I ran r2SCAN+rVV10 calculations in VASP on 9 crystals of two elements to get their effective hole mass and effective electron mass. The table gives the results. The crystal structures were relaxed beforehand with PBEsol, not with the method used here. The mean atomic mass is not a result of the calculations. It follows directly from the formula.

| crystal | structure | hole mass (mₑ) | mean atomic mass (u) | electron mass (mₑ) |
|---|---|---|---|---|
| SnO2 | rutile | 1.41 | 50.24 | 0.21 |
| InP | zinc blende | 0.17 | 72.90 | 0.08 |
| Si9Ge | R3m | 0.21 | 32.54 | 0.27 |
| BP | wurtzite | 0.34 | 20.89 | 0.33 |
| CaF2 | fluorite | 1.95 | 26.02 | 0.56 |
| BN | wurtzite | 0.66 | 12.41 | 0.40 |
| WO3 | P2_1/c | 2.19 | 57.96 | 0.67 |
| Ga2S3 | Cc | 0.78 | 47.13 | 0.26 |
| HfO2 | rutile | 1.91 | 70.16 | 0.75 |

- There is a tendency for the effective electron mass to be larger in crystals whose effective hole mass is larger, but it does not hold for every pair.
- Compare SnO2 with BP: the first has the larger effective hole mass (1.41 mₑ against 0.34 mₑ) and still the smaller effective electron mass (0.21 mₑ against 0.33 mₑ).
- The effective hole mass ranges from 0.17 mₑ for InP to 2.19 mₑ for WO3.
- The 3 crystals that contain oxygen have a mean effective hole mass of 1.84 mₑ, the others one of 0.69 mₑ.